**Surface energy and mean nearest-neighbour distance computed for a set of films with (100) faces**

Listed below are 13 films with (100) faces with their surface energy and mean nearest-neighbour distance, all calculated with SevenNet-0 using SevenNet.

\begin{tabular}{lrrrr}
\hline
crystal & crystal structure & film & surface energy (J/m²) & mean nearest-neighbour distance (Å) \\
\hline
HfTiO4(100) & P-42\_1m & 7.1 Å & 0.9 & 1.92 \\
Al5As4P(100) & I-4 & 4.5 Å & 0.7 & 2.40 \\
YNi2Si2(100) & I4/mmm & 6.0 Å & 1.4 & 2.39 \\
TiGeSb(100) & P4/nmm & 7.4 Å & 1.0 & 2.71 \\
In3AsPN(100) & Imm2 & 8.0 Å & 0.4 & 2.37 \\
YAlGaN3(100) & P2\_1 & 5.1 Å & 1.4 & 1.91 \\
PdSe2(100) & Pa-3 & 9.5 Å & 0.0 & 2.49 \\
Pd2SiGe(100) & Pmn2\_1 & 7.0 Å & 0.8 & 2.44 \\
TiNiSiGe(100) & Pmn2\_1 & 3.8 Å & 0.9 & 2.46 \\
FeCoPt(100) & Imm2 & 5.3 Å & 2.1 & 2.47 \\
Sc2AlSi2(100) & P4/mbm & 9.8 Å & 1.4 & 2.57 \\
Co3Pd(100) & Imm2 & 5.1 Å & 2.3 & 2.39 \\
FeCoNi(100) & I4mm & 3.7 Å & 2.4 & 2.30 \\
\hline
\end{tabular}

The values of mean nearest-neighbour distance span from 2.71 Å for TiGeSb(100) down to 1.91 Å for YAlGaN3(100). In this set, the mean nearest-neighbour distance does not follow the surface energy in any clear way.